For 7 crystals of space group R3, the table gives the density of states near the Fermi level, density and lattice parameter a as we calculate them with AM05, using SIESTA 5.4.2. Unlike the other columns, the mean atomic mass follows directly from the formula.

| crystal | DOS within 0.2 eV of the Fermi level (states/eV per atom) | density (g/cm³) | mean atomic mass (u) | a (Å) |
|---|---|---|---|---|
| FeRuBi2O6 | 0.66 | 9.148 | 67.1 | 5.6539 |
| Fe2RuBiO6 | 0.53 | 7.548 | 51.8 | 5.3118 |
| Ti2RuBiO6 | 0.34 | 7.306 | 50.2 | 5.4656 |
| Sc2RuBiO6 | 0.46 | 6.609 | 49.6 | 5.4446 |
| Al2RuBiO6 | 0.45 | 7.255 | 46.0 | 5.2127 |
| Co3NiSi4 | 0.39 | 6.788 | 43.5 | 6.2106 |
| Ti2FeRuO6 | 0.55 | 5.699 | 34.9 | 4.9559 |

As a tendency, the table pairs a higher density with a higher mean atomic mass. Al2RuBiO6 and Sc2RuBiO6 go against this tendency. The density of Al2RuBiO6 is higher (7.255 g/cm³ against 6.609 g/cm³), yet its mean atomic mass is lower (46.0 u against 49.6 u). Sc2RuBiO6 is less dense than Al2RuBiO6 despite its heavier atoms. The reason is the volume per atom, which is 12.46 Å³ for Sc2RuBiO6 and 10.53 Å³ for Al2RuBiO6. The density ranges from 5.699 g/cm³ for Ti2FeRuO6 to 9.148 g/cm³ for FeRuBi2O6.